### Gap between filled and empty levels and defect formation energy, calculated for selenium vacancies in crystals that contain sulfur

The table lists the gap between filled and empty levels and defect formation energy of 13 selenium vacancies in crystals that contain sulfur, calculated with PBEsol in GPAW.

```
crystal,crystal structure,defect,gap between filled and empty levels (eV),defect formation energy (eV)
NbSeS,–,"Se vacancy, sheet, cell of 35 atoms",0.000,1.5
Sn4Se3S5,Cm,"Se vacancy (site 2 of 2), cell of 23 atoms",0.000,1.4
AlTlSeS,R3m,"Se vacancy, cell of 27 atoms",0.000,1.8
Pb3SeS2,P-3m1,"Se vacancy, cell of 35 atoms",0.162,2.1
Sb4Se5S,–,"Se vacancy (site 2 of 3), sheet, cell of 19 atoms",0.261,1.3
Zn3Hg2Se3S2,R3m,"Se vacancy (next to 1 Hg and 3 Zn), cell of 29 atoms",0.268,2.4
Cd3TeSeS,P3m1,"Se vacancy, cell of 23 atoms",0.376,2.9
Zn3TeSeS,P3m1,"Se vacancy, cell of 23 atoms",0.417,3.4
GaInSeS,–,"Se vacancy, sheet, cell of 35 atoms",0.851,2.8
Mo4Se7S,–,"Se vacancy (site 1 of 3), sheet, cell of 35 atoms",1.090,2.6
Ga2SeS,–,"Se vacancy, sheet, cell of 31 atoms",1.150,2.7
Zn2SeS,P-4m2,"Se vacancy, +2% biaxial strain in the (001) plane, cell of 31 atoms",1.793,3.6
Zn3SeS2,I-4m2,"Se vacancy, −1.5% biaxial strain in the (001) plane, cell of 29 atoms",1.861,3.2
```

On the whole, the defect formation energy rises with the gap between filled and empty levels. The Se vacancy in Sb4Se5S and the Se vacancy in AlTlSeS run against this: the Se vacancy in Sb4Se5S has the larger gap between filled and empty levels (0.261 eV against 0.000 eV), yet its defect formation energy is lower, 1.3 eV against 1.8 eV.

Only neutral defects are considered, with atoms exchanged with the pure elements.